For this exercise, the lattice parameter a and density of 6 crystals of space group Pm-3n were calculated with MACE-MPA-0, using MACE 0.3.16, and collected in the table below. The column for mean atomic mass did not come from the calculations. It was worked out from the formula.

| crystal | a (Å) | density (g/cm³) | mean atomic mass (u) |
|---|---|---|---|
| Ta | 5.3068 | 16.084 | 180.95 |
| Ta3Rh | 5.1358 | 15.832 | 161.44 |
| Ta3Si | 5.0637 | 14.604 | 142.73 |
| Nb3Pb | 5.3696 | 10.423 | 121.48 |
| PtMo3 | 5.0124 | 12.736 | 120.73 |
| Ti3Ir | 4.9722 | 9.073 | 83.96 |

When the crystals were compared by mean atomic mass and by lattice parameter a, a higher mean atomic mass was mostly matched by a larger lattice parameter a. For Ta3Rh compared with Nb3Pb, the tendency was reversed. The mean atomic mass was 161.44 u against 121.48 u, while the lattice parameter a was 5.1358 Å against 5.3696 Å, so Ta3Rh had the higher mean atomic mass and still the smaller lattice parameter a.